The band gaps given here for 12 crystals of space group C2/m are calculated values, obtained with PBE in GPAW 26.7.0. Before the present calculations, all structures had been relaxed using PBEsol. Unlike the other columns, the mean atomic mass is derived directly from the formula rather than calculated.

| crystal | mean atomic mass (u) | band gap (eV) |
|---|---|---|
| AuSe | 137.97 | 0.0 |
| ZrPdTe4 | 118.01 | 0.0 |
| Al4Pt3 | 99.02 | 0.0 |
| CdSn2PbS4 | 85.66 | 0.4 |
| TaVS5 | 56.03 | 0.0 |
| YGaInN3 | 52.58 | 0.6 |
| Sn2OF5 | 43.55 | 1.8 |
| Mo2S3O3 | 42.01 | 0.0 |
| Ga4GeO8 | 36.89 | 2.3 |
| Mg2ZnCdO4 | 36.30 | 0.8 |
| Na3GaO3 | 26.67 | 2.5 |
| SiO2 | 20.03 | 5.3 |

A larger band gap is in general accompanied by a lower mean atomic mass. The tendency is not followed by CdSn2PbS4 and Mo2S3O3. Although the band gap of CdSn2PbS4 is larger (0.4 eV against 0.0 eV), its mean atomic mass is higher than that of Mo2S3O3 (85.66 u against 42.01 u). For the 6 crystals that contain oxygen, the mean band gap amounts to 2.1 eV. For all others it is 0.2 eV.

The ability to make all of these crystals is not demonstrated by such calculations, and some of them are known only on paper.